### Point defects in crystals that contain hafnium: maximum atomic spin moment and maximum gap near the Fermi level

The table lists the maximum atomic spin moment and maximum gap near the Fermi level of 6 point defects in crystals that contain hafnium. All values were calculated with LDA in SIESTA 5.4.2. The atomic positions and cell shapes were taken from a prior PBE+D3(BJ) relaxation.

| crystal | crystal structure | defect | max. spin moment of an atom (μB) | max. gap near the Fermi level (eV) |
|---|---|---|---|---|
| HfSnS4 | P3m1 | 6.25% P | 0.4 | 0.615 |
| ZrHfN2Cl2 | R3m | Zr vacancy, cell of 23 atoms | 0.4 | 2.107 |
| HfTiCl8 | P2 | Cl vacancy (site 3 of 4), cell of 29 atoms | 0.8 | 2.270 |
| ZrHfS4 | P-3m1 | S vacancy (site 4 of 4), cell of 35 atoms | 0.0 | 0.513 |
| HfNCl | Pmmn | Cl vacancy, cell of 23 atoms | 0.3 | 1.594 |
| HfCl4 | P2/c | Cl vacancy (2-fold site), cell of 29 atoms | 0.4 | 2.574 |

Of all crystals listed, the Cl vacancy in HfTiCl8 has the largest maximum atomic spin moment (0.8 μB). The S vacancy in ZrHfS4 has the smallest maximum atomic spin moment (0.0 μB). The maximum atomic spin moment generally increases with the maximum gap near the Fermi level. This holds for most, though not necessarily all, of the crystals. An example against the trend is the Cl vacancy in HfNCl. Its maximum gap near the Fermi level of 1.594 eV exceeds the 0.615 eV of HfSnS4 with 6.25% P. Its maximum atomic spin moment of 0.3 μB is nonetheless smaller than that of HfSnS4 with 6.25% P, which is 0.4 μB.